What follows is a table of 6 crystals of four elements together with their band gap and electronic permittivity, each value calculated with PBEsol in Quantum ESPRESSO.

| crystal | structure | band gap (eV) | electronic relative permittivity |
|---|---|---|---|
| CsKH2F4 | I422 | 6.5 | 2.04 |
| CaLi2GeO4 | I-42m | 4.2 | 3.38 |
| Cs2NaScBr6 | Fm-3m | 3.2 | 3.41 |
| HfSi3Ge2N8 | C2 | 1.9 | 5.83 |
| Zr2TiZn3N6 | P31m | 1.7 | 9.67 |
| BaCuSeF | P4/nmm | 1.3 | 6.33 |

Comparing the columns shows that a lower electronic permittivity mostly accompanies a larger band gap, even if the pattern has exceptions. One exception is Zr2TiZn3N6 compared with BaCuSeF. Although the band gap of Zr2TiZn3N6 is larger, at 1.7 eV against 1.3 eV, its electronic permittivity of 9.67 is higher than the 6.33 of BaCuSeF.